## Calculated values of basal-plane product of resistivity and mean free path and c-axis Drude plasma energy across elemental crystals

For 10 elemental crystals, we calculated the basal-plane product of resistivity and mean free path and c-axis Drude plasma energy with WC, using FLEUR, and the results are collected in the table below. The calculations start from structures that had already been relaxed with PBEsol.

| crystal | basal-plane product of resistivity and mean free path (×10⁻¹⁶ Ω m²) | c-axis Drude plasma energy (eV) |
|---|---|---|
| In (I4/mmm) | 6.7 | 10.45 |
| Ru (hcp) | 5.1 | 9.61 |
| Os (hcp) | 6.4 | 9.52 |
| Tc (hcp) | 5.5 | 9.41 |
| Au (I4/mmm) | 8.3 | 8.90 |
| Re (hcp) | 6.8 | 8.89 |
| Tl (hcp) | 12.4 | 8.67 |
| Li (hcp) | 9.4 | 6.54 |
| Hf (hcp) | 15.1 | 4.39 |
| Ti (hcp) | 12.4 | 3.97 |

Of all the entries, Hf reaches the largest basal-plane product of resistivity and mean free path, 15.1 ×10⁻¹⁶ Ω m², whereas Ru shows the smallest, 5.1 ×10⁻¹⁶ Ω m². The c-axis Drude plasma energy and the basal-plane product of resistivity and mean free path largely run against each other, so a higher c-axis Drude plasma energy mostly comes with a smaller basal-plane product of resistivity and mean free path. The trend does not hold for In and Tc. Although the c-axis Drude plasma energy of In, 10.45 eV, is higher than that of Tc, 9.41 eV, its basal-plane product of resistivity and mean free path is larger, at 6.7 ×10⁻¹⁶ Ω m² against 5.5 ×10⁻¹⁶ Ω m².